Calculated values of the surface energy and mean nearest-neighbour distance for 7 films with (0001) faces are summarized below. The calculations used EAM as implemented in LAMMPS 22 Jul 2025.

```
crystal,crystal structure,film,surface energy (J/m²),mean nearest-neighbour distance (Å)
Pb(0001),hcp,17.5 Å,0.35,3.455
Mg(0001),hcp,15.4 Å,0.36,3.154
Au(0001),hcp,7.3 Å,0.79,2.811
Ti(0001),hcp,4.6 Å,1.29,2.897
Zr(0001),hcp,10.3 Å,1.53,3.139
Co(0001),P6_3/mmc,14.1 Å,2.31,2.481
W4Mo(0001),R-3m,13.6 Å,3.34,2.693
```

The highest surface energy in the table belongs to W4Mo(0001) (3.34 J/m²), and the lowest to Pb(0001) (0.35 J/m²). A higher surface energy is mostly accompanied by a smaller mean nearest-neighbour distance in this set, though not in every case. Compared with Au(0001), Zr(0001) has a higher surface energy (1.53 J/m² versus 0.79 J/m²) but a mean nearest-neighbour distance that is larger (3.139 Å versus 2.811 Å), contrary to the general tendency.